Table of ionisation energy, electron affinity and band gap for films that contain oxygen

This table collects calculated ionisation energy, electron affinity and band gap for 10 films that contain oxygen, obtained with PBEsol in VASP 6.6.1. All crystal structures had previously been relaxed using PBE.

| crystal | crystal structure | film | ionisation energy (eV) | electron affinity (eV) | band gap (eV) |
|---|---|---|---|---|---|
| Al2O3(100) | C2/m | 11.6 Å | 6.99 | 2.8 | 4.2 |
| ScAlO3(11-20) | R3c | 10.2 Å | 6.74 | 2.9 | 3.9 |
| LiSiNO(100) | Pca2_1 | 10.5 Å | 6.02 | 2.5 | 3.5 |
| ZrO2(100) | P4_2/nmc | 7.2 Å | 6.08 | 2.6 | 3.5 |
| K2Si2Pb2O7(10-10) | P-3 | 5.0 Å | 4.78 | 1.6 | 3.2 |
| AlBiO3(11-20) | R3c | 8.1 Å | 5.35 | 2.5 | 2.8 |
| ScInO3(100) | C2/m | 17.3 Å | 6.72 | 4.4 | 2.3 |
| SiGeO4(010) | Cmmm | 12.4 Å | 7.84 | 5.8 | 2.1 |
| ZrGeO4(100) | Cmmm | 6.6 Å | 7.92 | 6.3 | 1.6 |
| BaSn2PbO6(100) | I-42m | 11.7 Å | 5.85 | 5.0 | 0.8 |

- The ionisation energy ranges from 4.78 eV for K2Si2Pb2O7(10-10) to 7.92 eV for ZrGeO4(100).
- In general, the ionisation energy is higher where the electron affinity is larger.
- An exception appears when BaSn2PbO6(100) is compared with Al2O3(100). With an electron affinity of 5.0 eV against 2.8 eV, BaSn2PbO6(100) has the larger electron affinity, while its ionisation energy (5.85 eV) is lower than that of Al2O3(100) (6.99 eV).